Using VASP with PBE, we computed the change in volume per atom, maximum gap near the Fermi level, substitution energy and distance to the site's neighbours of 8 fluorine-doped crystals. The table summarizes the results.

| crystal | crystal structure | defect | change in volume (%) | max. gap near the Fermi level (eV) | substitution energy (eV) | mean distance to neighbours (Å) |
|---|---|---|---|---|---|---|
| YAuO2 | P6_3/mmc | F-doped, −1.5% biaxial strain in the (0001) plane, cell of 32 atoms | 1.1 | 1.328 | 0.89 | 2.33 |
| Zr2TiGeO8 | Pmmm | F-doped, cell of 36 atoms | 1.4 | 1.468 | -0.56 | 2.28 |
| BaTiO3 | P4mm | F-doped, −2.4% biaxial strain in the (001) plane, cell of 30 atoms | -5.3 | 1.900 | -0.16 | 2.35 |
| TaNbO5 | P2/m | F-doped, cell of 28 atoms | 0.9 | 1.962 | 0.02 | 2.08 |
| LiO | P6_3/mmc | F-doped, cell of 32 atoms | 2.2 | 2.093 | -1.87 | 1.97 |
| SiO2 | P3_121 | F-doped, cell of 27 atoms | 6.2 | 3.088 | 2.93 | 2.10 |
| Ba2ZrHfO6 | P4/mmm | F-doped, cell of 30 atoms | 0.6 | 3.294 | 0.90 | 2.25 |
| Y2O3 | P-3m1 | F-doped, +1% biaxial strain in the (0001) plane, cell of 30 atoms | 0.1 | 3.788 | 1.35 | 2.70 |

- Of all entries, F-doped SiO2 has the largest change in volume per atom, at 6.2 %, and F-doped BaTiO3 the smallest, at -5.3 %.
- Crystals with a larger distance to the site's neighbours tend to have a smaller change in volume per atom.
- Compare F-doped YAuO2 and F-doped Ba2ZrHfO6: F-doped YAuO2 has the larger distance to the site's neighbours, 2.33 Å against 2.25 Å, yet its change in volume per atom of 1.1 % is larger than the 0.6 % found for F-doped Ba2ZrHfO6.
- Another exception is F-doped Zr2TiGeO8. Compared with F-doped TaNbO5, it has a larger distance to the site's neighbours, 2.28 Å against 2.08 Å, yet a change in volume per atom that is larger, 1.4 % against 0.9 %.

Each defect is neutral, with its energy given for atoms exchanged with the pure elements.